This table holds 6 palladium-doped crystals that contain tin. For each one it gives the distance to the site's neighbours, substitution energy and change in volume per atom, as calculated with PBEsol in VASP 6.6.1.

| crystal | crystal structure | defect | mean distance to neighbours (Å) | substitution energy (eV) | change in volume (%) |
|---|---|---|---|---|---|
| Ag3Sn | Pmmn | Pd-doped, cell of 32 atoms | 2.9197 | −0.708 | −0.7 |
| MgCu4Sn | F-43m | Pd-doped, cell of 24 atoms | 2.5633 | −0.463 | 1.3 |
| CdCu2SnTe4 | I-42m | Pd-doped, cell of 32 atoms | 2.6066 | 0.081 | 0.4 |
| TiCo2Sn | Heusler | Pd-doped, cell of 32 atoms | 2.6659 | 0.102 | 1.3 |
| Cu2ZnSnSe4 | I-4 | Pd-doped, cell of 32 atoms | 2.4394 | 1.176 | −2.1 |
| HfSn3O8 | Pmmm | Pd-doped, cell of 24 atoms | 2.0116 | 4.321 | −1.8 |

In most cases, a crystal with a larger distance to the site's neighbours has a lower substitution energy. This is a tendency, not a law. Compare Pd-doped TiCo2Sn and Pd-doped MgCu4Sn: distance to the site's neighbours 2.6659 Å and 2.5633 Å, substitution energy 0.102 eV and −0.463 eV. Here the crystal with the larger distance to the site's neighbours has the higher substitution energy, against the trend. Pd-doped Ag3Sn has the largest distance to the site's neighbours in the table, 2.9197 Å. Pd-doped HfSn3O8 has the smallest, 2.0116 Å.

All defects here carry no charge. The energies assume that atoms are exchanged with the pure elements.